I calculated the bulk modulus, Young's modulus and longitudinal speed of sound of 18 crystals that contain tin with PET-OMat-S, using UPET, and the values are collected below.

```
crystal       structure  bulk modulus (GPa)  Young's modulus (GPa)  longitudinal speed of sound (km/s)
CsSnI2Br         P4/mmm                  17                     20                                 2.6
Sn4Se3S5            R3m                  36                     59                                 3.8
CdSnSb2           I-42d                  38                     33                                 3.2
Ca2SnPCl3        P4/mmm                  41                     48                                 4.7
MnCu2SnSe2S2    P-42_1m                  59                     57                                 4.2
La2Zn6Sn3         P-62m                  61                     75                                 3.8
CuSn2          fluorite                  66                     45                                 3.5
NiAgAu4Sn6         P3m1                  70                     55                                 3.1
Cu2AuSn3          P-3m1                  75                     68                                 3.5
CoNi2Sn6         I4/mmm                  79                     77                                 3.8
HfSn5N8             I-4                 100                    104                                 4.8
Ni2CuAg3Sn2          Pm                 101                     46                                 3.6
Sc3SnN            Pm-3m                 103                    165                                 6.2
Sn2PbC3            P3m1                 106                    184                                 5.2
Ge2SnN4              Pm                 106                    142                                 5.8
CoNiSn2            Pnnm                 112                    117                                 4.5
GaCu6Sn           P-6m2                 113                    108                                 4.4
CdSnN2            P-4m2                 117                    134                                 5.3
```

As a tendency, I see a higher bulk modulus in the crystals whose Young's modulus is higher. This does not hold for La2Zn6Sn3 and Ni2CuAg3Sn2. With 75 GPa against 46 GPa, La2Zn6Sn3 has the higher Young's modulus, yet its bulk modulus is lower: 61 GPa against 101 GPa. Split by whether they contain nitrogen, the crystals give mean bulk moduli of 106 GPa (the 4 that do) and 70 GPa (the rest).